For 13 crystals of space group Pmma that contain tungsten I ran r2SCAN calculations in VASP 6.6.1 to get the density of states near the Fermi level, lattice parameter b and mean nearest-neighbour distance. The values are in the table. Mean atomic masses follow from the formulas alone.

| crystal | DOS within 0.2 eV of the Fermi level (states/eV per atom) | b (Å) | mean atomic mass (u) | mean nearest-neighbour distance (Å) |
|---|---|---|---|---|
| PtW | 0.574 | 2.7414 | 189.5 | 2.74 |
| IrW | 0.590 | 2.7718 | 188.0 | 2.73 |
| AgW | 0.657 | 2.7197 | 145.9 | 2.69 |
| RhW | 0.703 | 2.7464 | 143.4 | 2.71 |
| CoW | 0.811 | 2.6447 | 121.4 | 2.58 |
| LiW | 0.600 | 2.5516 | 95.4 | 2.55 |
| NbWAsC | 0.505 | 3.2082 | 90.9 | 2.27 |
| NbWPC | 0.467 | 3.1909 | 79.9 | 2.26 |
| WMoN2 | 0.415 | 2.8473 | 77.0 | 2.17 |
| NbWCO | 0.484 | 3.0237 | 76.2 | 2.11 |
| ZrWN2 | 0.277 | 2.9681 | 75.8 | 2.22 |
| NbWCN | 0.200 | 2.9609 | 75.7 | 2.16 |
| VWN2 | 0.484 | 2.8048 | 65.7 | 2.12 |

Of all rows, NbWAsC shows the largest lattice parameter b, at 3.2082 Å. The smallest lattice parameter b belongs to LiW, at 2.5516 Å. The lattice parameter b and the density of states near the Fermi level tend to move in opposite directions in this table, although a few rows break the pattern. I note NbWAsC as an exception. Against WMoN2, it has the larger lattice parameter b (3.2082 Å against 2.8473 Å), while its density of states near the Fermi level is higher (0.505 states/eV per atom against 0.415 states/eV per atom).